**Poisson's ratio, transverse speed of sound and Young's modulus of crystals that contain oxygen**

All values of Poisson's ratio, transverse speed of sound and Young's modulus in this table come from PBE calculations performed with GPAW 26.7.0 on 9 crystals that contain oxygen.

```
crystal,structure,Poisson's ratio,transverse speed of sound (km/s),Young's modulus (GPa)
MoGePbO6,P312,0.3323,2.39,95.96
HfO2,Pca2_1,0.2773,3.27,279.46
MgO,rock salt,0.1893,5.83,281.72
ZnAl4CdO8,F-43m,0.3091,4.09,207.37
ZrGeO4,Pmn2_1,0.2818,4.32,265.67
MgO,zinc blende,0.3199,4.16,124.53
TiSnO4,P-42_1m,0.2870,4.14,242.82
Ba2ZrHfO6,P4/mmm,0.2394,3.71,241.24
CaMoGeO6,P312,0.3150,3.15,114.79
```

Crystals with a higher Young's modulus tend to have a lower Poisson's ratio. An exception is ZrGeO4: its Young's modulus (265.67 GPa) is higher than that of Ba2ZrHfO6 (241.24 GPa), yet its Poisson's ratio, 0.2818, is higher than that of Ba2ZrHfO6 (0.2394). Among these crystals, MoGePbO6 has the highest Poisson's ratio, 0.3323, and MgO (rock salt) the lowest Poisson's ratio, 0.1893.